VASP 6.6.1 calculations at the PBE+U level gave the formation energy, band gap on the k-point mesh, volume per atom and maximum atomic spin moment of 7 crystals of space group Cccm shown in the table. Gaps under 0.1 eV are given as zero.

| crystal | formation energy (eV/atom) | gap on the k-point mesh (eV) | volume per atom (Å³) | max. spin moment of an atom (μB) |
|---|---|---|---|---|
| EuAl2S4 | −1.732 | 2.91 | 23.80 | 6.7 |
| EuAl2Se4 | −1.525 | 2.54 | 27.34 | 6.7 |
| RbLiNiO2 | −1.421 | 2.45 | 14.21 | 1.7 |
| CsNaMnO2 | −1.645 | 1.79 | 18.24 | 4.5 |
| RbCoAgO2 | −0.969 | 0.17 | 16.76 | 2.6 |
| BaEu2Zr2Te7 | −1.382 | 0.00 | 36.73 | 6.8 |
| RbTlNiO2 | −0.919 | 0.00 | 19.41 | 1.8 |

Of all crystals in the table, RbTlNiO2 has the highest formation energy, at −0.919 eV/atom. EuAl2S4 has the lowest, at −1.732 eV/atom. Crystals with a larger band gap on the k-point mesh mostly have a lower formation energy. EuAl2Se4 has a larger band gap on the k-point mesh than CsNaMnO2 (2.54 eV against 1.79 eV), but its formation energy is higher (−1.525 eV/atom against −1.645 eV/atom). Separating the 3 crystals that contain rubidium from the others gives mean formation energies of −1.103 eV/atom and −1.571 eV/atom, respectively.